### Crystals of three elements: density, mean nearest-neighbour distance and formation energy

Calculations with PET-OMAD-S in UPET 0.3.1 supply the density, mean nearest-neighbour distance and formation energy of 16 crystals of three elements, and these values make up the table below.

```
crystal,density (g/cm³),mean nearest-neighbour distance (Å),formation energy (eV/atom)
InBSb2 (R3m),6.1,2.42,0.4116
Ag3SBr (R32),6.6,2.53,-0.1436
In5Te3S2 (I4/mmm),6.5,2.85,-0.3286
HfSi3C4 (Amm2),5.5,1.92,-0.0442
SiGe2Sn (R3m),4.9,2.46,0.0746
TiTaMo (Imma),10.9,2.72,-0.0403
TiSi2N4 (Cc),3.7,1.75,-1.1821
Al2In3As5 (Imm2),4.9,2.52,-0.2805
Ba3Ge2Pb7 (C2/m),8.9,3.17,-0.3597
ScInN2 (R-3m),6.6,2.26,-0.9384
CdPbS2 (P3m1),5.5,2.59,-0.4483
TaNbC2 (P-6),10.3,2.13,-0.1627
InCuAg (I4mm),9.6,2.74,0.0350
Sc3AlIr4 (Im-3m),12.5,2.72,-0.9779
AlInSe3 (P6_3/mmc),5.2,2.55,-0.5466
Ge8Se5S3 (P2/m),5.4,2.73,-0.2461
```

For these crystals, knowing the formation energy tells us little about the density. The formation energy ranges from -1.1821 eV/atom for TiSi2N4 to 0.4116 eV/atom for InBSb2.